The following table gathers calculated values of the work function and density of states near the Fermi level for 11 films with (10-10) faces. All of them come from PBEsol calculations carried out in GPAW with local orbitals.

```
crystal,crystal structure,film,work function (eV),DOS within 0.2 eV of the Fermi level (states/eV per atom)
CuO(10-10),wurtzite,10.6 Å,5.49,1.1
CoSn(10-10),P6/mmm,6.0 Å,4.16,1.0
Ta3Mo3As2N4(10-10),–,"7 Å, As at the surface",4.91,0.6
MnBi(10-10),NiAs type,11.0 Å,4.29,0.5
TaN(10-10),NiAs type,7.5 Å,4.44,0.4
MgAl(10-10),R-3m,14.0 Å,3.79,0.4
TaMoN2(10-10),–,"7 Å, N at the surface",4.50,0.4
Au3S2O(10-10),–,"10 Å, O at the surface",5.60,0.4
Al2PN(10-10),R-3m,3.6 Å,4.46,0.3
Ga2InTl3C3(10-10),P-62m,21.4 Å,3.77,0.2
PtTe2(10-10),CdI2 type,7.0 Å,4.90,0.2
```

The work function does not follow the density of states near the Fermi level in any recognisable way across this set. The work function spans a range from 3.77 eV for Ga2InTl3C3(10-10) to 5.60 eV for Au3S2O(10-10).